**Calculated effective hole mass and mean nearest-neighbour distance for sheets that contain zirconium**

We ran PBE+D3(BJ) calculations in VASP 6.6.1 for 7 sheets that contain zirconium, and the table shows the resulting effective hole mass and mean nearest-neighbour distance.

| crystal | form | hole mass (mₑ) | mean nearest-neighbour distance (Å) |
|---|---|---|---|
| ZrBrN | 2 layers | 0.50 | 2.346 |
| ZrTiN2Cl2 | single layer | 0.32 | 2.212 |
| ZrHfS4 | 3 layers | 0.27 | 2.541 |
| ZrS2 | single layer | 0.26 | 2.562 |
| ZrHf3S8 | single layer | 0.25 | 2.541 |
| ZrHf3Se4S4 | 2 layers | 0.21 | 2.583 |
| ZrHf2Se4S2 | single layer | 0.18 | 2.599 |

If you sort by effective hole mass, ZrBrN comes out on top with 0.50 mₑ, while ZrHf2Se4S2 sits at the bottom with 0.18 mₑ. The mean nearest-neighbour distance mostly runs against the effective hole mass: when the effective hole mass is larger, the mean nearest-neighbour distance is usually smaller. The trend does not hold for ZrBrN and ZrTiN2Cl2. ZrBrN has a larger effective hole mass than ZrTiN2Cl2 (0.50 mₑ and 0.32 mₑ). Its mean nearest-neighbour distance of 2.346 Å is still larger than the 2.212 Å of ZrTiN2Cl2. The mean effective hole mass is 0.23 mₑ for the 4 crystals that contain hafnium and 0.36 mₑ for all the others.